For 13 crystals of space group Imma, the band gap, mean nearest-neighbour distance and formation energy given in the table were obtained from LDA calculations performed with SIESTA.

```
crystal    band gap (eV)  mean nearest-neighbour distance (Å)  formation energy (eV/atom)
PdPbO2               0.0                               2.0924                     −1.0935
Si4C                 0.0                               2.1534                      0.4913
TiSnS4               0.0                               2.4439                     −1.0034
AlCuW                0.0                               2.5087                     −0.1475
TiSnTe4              0.0                               2.7887                     −0.3741
InCuSnO4             0.0                               2.0633                     −1.4542
TiSnSe4              0.0                               2.5808                     −0.7180
SnPb3O4              0.6                               2.2613                     −1.3775
MgZnSnO4             1.0                               2.0053                     −2.1837
K2Mg2SbAs            1.3                               2.9806                     −0.7105
ZnCdSiO4             1.3                               1.8776                     −2.0577
SrSnO3               1.8                               2.1383                     −2.6254
MgAlGaO4             4.0                               1.9284                     −3.0424
```

The mean nearest-neighbour distance ranges from 1.8776 Å for ZnCdSiO4 to 2.9806 Å for K2Mg2SbAs. The mean nearest-neighbour distance and the formation energy tend to increase together, so that crystals whose mean nearest-neighbour distance is larger mostly show a higher formation energy. For TiSnSe4 and Si4C the tendency does not hold. With 2.5808 Å, the mean nearest-neighbour distance of TiSnSe4 is larger than the 2.1534 Å of Si4C, yet its formation energy, −0.7180 eV/atom, is lower than 0.4913 eV/atom. In the series TiSnS4 2.4439 Å, TiSnSe4 2.5808 Å, TiSnTe4 2.7887 Å, in which a single element is replaced by the next one down its group, the mean nearest-neighbour distance increases at each step.